# The density and mean nearest-neighbour distance of crystals that contain palladium

This table gives 13 crystals that contain palladium and their density and mean nearest-neighbour distance. All values come from optB88-vdW calculations run in SIESTA.

```
crystal      structure  density (g/cm³)  mean nearest-neighbour distance (Å)
TiPd3       Cu3Au type           10.109                                 2.77
La2GaPd2As        Imm2            7.479                                 2.75
PdBiSe           P2_13            9.084                                 2.72
MnPd         CsCl type            8.851                                 2.70
LiAl2Pd        Heusler            4.768                                 2.66
Ni3Pd3Sn2         Pmm2           10.153                                 2.66
Ni2PdSn        Heusler            9.883                                 2.65
Ni2Pd4Sn3         Amm2            9.898                                 2.64
PdPtGe2         P2_1/c           10.814                                 2.54
PdPtGe2         Pmn2_1           10.816                                 2.54
PdPtSe2            R3m            9.275                                 2.50
TiPdSi2         P2_1/m            5.654                                 2.45
Ag2PdO2           Immm            8.373                                 2.16
```

No clear link between the density and the mean nearest-neighbour distance appears in these data. Of the crystals in the table, TiPd3 has the largest mean nearest-neighbour distance, at 2.77 Å. Ag2PdO2 has the smallest, at 2.16 Å.